The table lists the Debye temperature, elastic constant C44, elastic constant C33 and static permittivity of 10 crystals that contain germanium, calculated with PBEsol in the unnamed plane-wave code.

| crystal | structure | elastic Debye temperature (K) | C44 (GPa) | C33 (GPa) | static relative permittivity |
|---|---|---|---|---|---|
| SiGeSn2O8 | I-4m2 | 555.8 | 72 | 423 | 15 |
| Ti2SiGeO8 | I-4m2 | 694.8 | 94 | 408 | 30 |
| Ge3N4 | P6_3/m | 561.3 | 65 | 408 | 10 |
| ThGeO4 | I4_1/amd | 381.6 | 52 | 337 | 14 |
| MgGePN | P3m1 | 438.3 | 21 | 155 | 11 |
| Ba2SiGeN4 | I-4 | 392.8 | 61 | 130 | 20 |
| Ca2SiGeN4 | I-4 | 583.0 | 96 | 119 | 15 |
| BeAg2GeS4 | I-4 | 285.8 | 27 | 88 | 10 |
| GeO2 | I-42d | 288.4 | 18 | 48 | 5 |
| Cs4HfGeCl12 | R-3m | 135.7 | 5 | 20 | 6 |

- The highest static permittivity belongs to Ti2SiGeO8 and the lowest static permittivity to GeO2.
- The static permittivity and the elastic constant C44 broadly move together: crystals with a higher static permittivity generally have a higher elastic constant C44.
- For ThGeO4 and Ge3N4 the order is different: ThGeO4 has the higher static permittivity (14 versus 10), while its elastic constant C44 (52 GPa) is lower than that of Ge3N4 (65 GPa).